### Crystals that contain tin: density of states near the Fermi level and mean nearest-neighbour distance from calculations

The table below lists 10 crystals that contain tin with their density of states near the Fermi level and mean nearest-neighbour distance. All of these values come from optB86b-vdW calculations run in VASP.

```
crystal       structure  DOS within 0.2 eV of the Fermi level (states/eV per atom)  mean nearest-neighbour distance (Å)
ThSn3        Cu3Au type                                                      0.771                                3.343
Mg2Sn      antifluorite                                                      0.081                                2.936
Au5Sn               R32                                                      0.282                                2.924
Si2Sn      antifluorite                                                      0.613                                2.839
NiAu2Sn          P4/mmm                                                      0.670                                2.838
NiPt2Sn          P4/mmm                                                      0.408                                2.783
CoCuSn8            C222                                                      0.501                                2.700
CoNiSn8            C222                                                      0.542                                2.693
V3Sn              Pm-3n                                                      1.461                                2.535
Zr2Ge2SnC          P3m1                                                      0.576                                2.447
```

Sorting by mean nearest-neighbour distance tells you little about the density of states near the Fermi level. The two don't follow each other in any obvious way in this set. If you scan the density of states near the Fermi level column, the top value belongs to V3Sn with 1.461 states/eV per atom and the bottom value to Mg2Sn with 0.081 states/eV per atom.